This entry gives the calculated minimum direct gaps for 9 crystals that contain chlorine, obtained with PBEsol+D3 in GPAW 26.7.0. A separate method, r2SCAN, supplies the relaxed crystal structures used here. Unlike the other columns, the mean atomic mass follows directly from the formula, not from the calculations.

```
crystal      structure  minimum direct gap (eV)  mean atomic mass (u)
Cs2NaSbCl6       Fm-3m                    3.145                  62.3
K2SnCl6          Fm-3m                    2.389                  45.5
Cs2AgSbCl6       Fm-3m                    2.255                  70.8
RbZn2BCl2O3        R32                    4.186                  38.4
Hg2Ge2N3Cl3         R3                    0.339                  69.5
CsAuCl3         I4/mmm                    0.725                  87.2
Cs2TeCl6         Fm-3m                    2.799                  67.3
BaCSNCl         P2_1/m                    4.130                  46.2
Rb2LaAgCl6       Fm-3m                    3.588                  63.0
```

The table shows a tendency for the mean atomic mass to be lower when the minimum direct gap is larger. Compared with K2SnCl6, Rb2LaAgCl6 has a larger minimum direct gap (3.588 eV against 2.389 eV) and still a mean atomic mass that is higher (63.0 u against 45.5 u). RbZn2BCl2O3 shows the largest minimum direct gap in the table, at 4.186 eV, while Hg2Ge2N3Cl3 shows the smallest minimum direct gap, at 0.339 eV.